**Point defects in crystals that contain silicon: outward shift of the neighbours and gap between filled and empty levels**

The table below lists the outward shift of the neighbours and gap between filled and empty levels of 9 point defects in crystals that contain silicon, calculated with PBEsol in the unnamed plane-wave code.

```
crystal,crystal structure,defect,mean outward shift of neighbours (Å),gap between filled and empty levels (eV)
Si11Ge3,Cm,"Ge vacancy (site 1 of 3), cell of 55 atoms",-0.386,0.000
Si,Cmcm,"Si vacancy (site 3 of 3), cell of 59 atoms",-0.290,0.314
Si3Ge,P3m1,"Si vacancy (site 2 of 9), cell of 47 atoms",-0.268,0.000
Si4SnC5,R3m,"C-on-Si antisite (site 4 of 4), cell of 30 atoms",-0.233,0.248
SiSn5,P-3m1,"Si-on-Sn antisite (site 2 of 5), cell of 36 atoms",-0.172,0.000
Si4GeSn,P-1,"Si-on-Ge antisite, cell of 36 atoms",-0.034,0.390
SiGe,C2/c,"Ge-on-Si antisite, cell of 64 atoms",0.038,0.427
Si2Ge3SnN8,R3m,"Sn-on-Si antisite (4-fold site), cell of 28 atoms",0.173,2.333
TiSiN2O,Cc,"Si vacancy, cell of 29 atoms",0.307,0.752
```

Crystals with a larger outward shift of the neighbours mostly had a larger gap between filled and empty levels as well, though not in every case. An exception to this was found in the Si-on-Sn antisite in SiSn5 compared with the Si vacancy in Si: −0.172 Å against −0.290 Å for the outward shift of the neighbours, which is larger for the Si-on-Sn antisite in SiSn5, but 0.000 eV against 0.314 eV for the gap between filled and empty levels, which is smaller for the Si-on-Sn antisite in SiSn5.